For 11 point defects in crystals that contain oxygen, the change in volume per atom, maximum atomic spin moment and gap between filled and empty levels were calculated with PBE, using VASP. The table collects the results.

| crystal | crystal structure | defect | change in volume (%) | max. spin moment of an atom (μB) | gap between filled and empty levels (eV) |
|---|---|---|---|---|---|
| AlInO3 | R32 | 4.17% N | 0.50 | 0.47 | 0.654 |
| AlGa3O6 | R3 | 8.33% N | 1.13 | 0.51 | 0.625 |
| Si2GeO6 | C2 | 16.7% H | 15.97 | 0.33 | 0.574 |
| LiCdPO4 | C2 | Tl-doped, +1.6% biaxial strain in the (110) plane, cell of 35 atoms | 1.35 | 0.29 | 0.228 |
| CaSnB2O6 | R-3 | Sb-doped, cell of 40 atoms | 1.10 | 0.26 | 0.167 |
| MgZnGeO4 | C2/m | 6.25% N | 0.34 | 0.38 | 0.142 |
| KNbO3 | R3m | Ti-doped, cell of 35 atoms | -0.97 | 0.08 | 0.000 |
| HfZn2SnO6 | R3 | 25% Ag | 2.42 | 0.35 | 0.000 |
| ZnSnO3 | R-3 | Al-doped, cell of 40 atoms | -2.07 | 0.09 | 0.000 |
| Al2O3 | R-3 | Cd-doped, cell of 40 atoms | 5.53 | 0.10 | 0.000 |
| AlInCdO4 | R3m | Ag-doped, cell of 28 atoms | -0.39 | 0.30 | 0.000 |

Crystals with a larger maximum atomic spin moment mostly have a larger gap between filled and empty levels as well. Compare HfZn2SnO6 with 25% Ag with Sb-doped CaSnB2O6: a larger maximum atomic spin moment for HfZn2SnO6 with 25% Ag (0.35 μB against 0.26 μB) comes with a smaller gap between filled and empty levels (0.000 eV against 0.167 eV). Among the 3 crystals that contain zinc, the mean gap between filled and empty levels is 0.047 eV. The other crystals give a mean of 0.281 eV.